The following table gives band gaps for 8 crystals of space group R-3m. These are calculated values, obtained with VASP 6.6.1 at the r2SCAN level. The crystal structures were relaxed beforehand with r2SCAN+rVV10. The mean atomic mass column comes from the formula alone and involves no calculation.

| crystal | mean atomic mass (u) | band gap (eV) |
|---|---|---|
| Y4Te3 | 105 | 0.0 |
| AuO2 | 76 | 0.0 |
| Bi4Te3 | 174 | 0.0 |
| GeBi2Te4 | 143 | 0.8 |
| In2GeTe4 | 116 | 0.0 |
| GeBiSbTe4 | 131 | 0.6 |
| PbSb2Te4 | 137 | 0.5 |
| HfS2 | 81 | 1.5 |

No clear trend links band gap with mean atomic mass across these crystals.